# Results for point defects in crystals that contain vanadium: calculated defect formation energy and density of states near the Fermi level

The table below lists the defect formation energy and density of states near the Fermi level of 9 point defects in crystals that contain vanadium, calculated with PBEsol in VASP.

```json
[
  {"crystal": "Ta2VC3", "crystal structure": "P-3m1", "defect": "Ta vacancy, cell of 23 atoms", "defect formation energy (eV)": 4.65, "DOS within 0.4 eV of the Fermi level (states/eV per atom)": 0.335},
  {"crystal": "TaVN2", "crystal structure": "P-6m2", "defect": "V vacancy, cell of 35 atoms", "defect formation energy (eV)": 4.64, "DOS within 0.4 eV of the Fermi level (states/eV per atom)": 0.285},
  {"crystal": "V3Co", "crystal structure": "Pm-3n", "defect": "Co vacancy, cell of 31 atoms", "defect formation energy (eV)": 3.93, "DOS within 0.4 eV of the Fermi level (states/eV per atom)": 1.091},
  {"crystal": "VNiPt", "crystal structure": "Pmmm", "defect": "V vacancy (next to 2 Ni, 8 Pt and 2 V), cell of 35 atoms", "defect formation energy (eV)": 2.93, "DOS within 0.4 eV of the Fermi level (states/eV per atom)": 0.903},
  {"crystal": "V5Ga2C3", "crystal structure": "R-3m", "defect": "V-on-Ga antisite, cell of 40 atoms", "defect formation energy (eV)": 1.28, "DOS within 0.4 eV of the Fermi level (states/eV per atom)": 0.577},
  {"crystal": "VTlAgF6", "crystal structure": "F-43m", "defect": "Tl vacancy, cell of 35 atoms", "defect formation energy (eV)": 0.99, "DOS within 0.4 eV of the Fermi level (states/eV per atom)": 0.486},
  {"crystal": "TaNbVC3", "crystal structure": "P3m1", "defect": "V-on-Nb antisite, cell of 24 atoms", "defect formation energy (eV)": 0.40, "DOS within 0.4 eV of the Fermi level (states/eV per atom)": 0.420},
  {"crystal": "TaV2MoC4", "crystal structure": "C2/m", "defect": "C vacancy (next to 1 Mo, 2 Ta and 3 V), cell of 31 atoms", "defect formation energy (eV)": -0.28, "DOS within 0.4 eV of the Fermi level (states/eV per atom)": 0.497},
  {"crystal": "VO2", "crystal structure": "P4_2/mnm", "defect": "Li interstitial, cell of 25 atoms", "defect formation energy (eV)": -1.61, "DOS within 0.4 eV of the Fermi level (states/eV per atom)": 0.491}
]
```

With a defect formation energy of 4.65 eV, the Ta vacancy in Ta2VC3 stands at the top of the set. The Li interstitial in VO2 stands at the bottom, with -1.61 eV. The data do not indicate a systematic dependence of the density of states near the Fermi level on the defect formation energy. Defect energies are given for neutral defects, taking the pure elements as the source and sink of exchanged atoms.